# Minimum direct gaps of crystals that contain cadmium

I calculated the minimum direct gaps of 9 crystals that contain cadmium with PBEsol, using FLEUR MaX-R8.1, and the table lists the results. Of the quantities listed, only the mean atomic mass is not a calculated value, because it is given by the formula.

| crystal | mean atomic mass (u) | minimum direct gap (eV) |
|---|---|---|
| Mg4CdO5 (Immm) | 29 | 2.775 |
| Mg2CdO3 (I4/mmm) | 35 | 2.499 |
| Mg2ZnCdO4 (P4mm) | 36 | 2.111 |
| Zn2CdSe3 (P3m1) | 80 | 0.730 |
| Cd3SeS2 (Imm2) | 80 | 0.767 |
| CdPbS2 (R-3m) | 96 | 1.056 |
| ZnCdTeSe (P3m1) | 96 | 0.661 |
| Cd2TeSe (P3m1) | 108 | 0.153 |
| ZnCd3Te4 (P-43m) | 114 | 0.742 |

A higher mean atomic mass mostly goes with a smaller minimum direct gap in this table. CdPbS2 has a higher mean atomic mass than Zn2CdSe3 (96 u against 80 u), yet its minimum direct gap is larger: 1.056 eV against 0.730 eV.